The volume per atom, Young's modulus and bulk modulus shown for the following 18 crystals of space group P4/nmm were obtained by calculation, with MACE-MPA-0 as the method and MACE as the code. The mean atomic mass is not a result of the calculations. It follows directly from the formula.

```
crystal     volume per atom (Å³)  Young's modulus (GPa)  bulk modulus (GPa)  mean atomic mass (u)
ZrNbC2                      12.3                    447                 290                  52.0
NiRu2                       13.1                    378                 273                  86.9
ZrSiO                       13.3                    284                 212                  45.1
ZrSiS                       16.8                    263                 144                  50.5
BaSrHfSnO6                  14.4                    226                 148                  61.8
BaSrScNbO6                  14.2                    213                 144                  45.9
BaSrTiRuO6                  12.9                    201                 164                  47.0
CrWN                        10.9                    199                 236                  83.3
ZrSiSe                      18.6                    189                  95                  66.1
ZrNiGe2                     16.4                    178                 117                  73.8
VAu                         15.5                    116                 147                 124.0
KCeTiO4                     14.5                    111                  84                  41.6
EuPdRuAs2                   19.3                    107                 106                 101.9
In2AsP                      22.3                     79                  71                  83.9
NaMnP                       17.1                     70                  38                  36.3
EuAgPdAs2                   21.1                     49                  69                 103.2
AlAuTeSe                    23.7                     39                  43                 107.6
TlAgTe                      30.1                     13                  25                 146.6
```

The Young's modulus ranges from 13 GPa for TlAgTe to 447 GPa for ZrNbC2. In most cases, a crystal whose Young's modulus is higher also has a higher bulk modulus. Compare ZrSiS with CrWN: the Young's modulus is 263 GPa for ZrSiS and 199 GPa for CrWN, so ZrSiS has the higher Young's modulus. Its bulk modulus, however, is lower, 144 GPa against 236 GPa. The same kind of exception appears for ZrSiSe and VAu. Of the two, ZrSiSe has the higher Young's modulus, 189 GPa against 116 GPa, but its bulk modulus is lower: 95 GPa against 147 GPa for VAu. Replacing one element by the next in its group lowers the Young's modulus every time in this series: ZrSiO 284 GPa, ZrSiS 263 GPa, ZrSiSe 189 GPa. These results say nothing about whether each crystal can actually be made. Some are known only from calculations.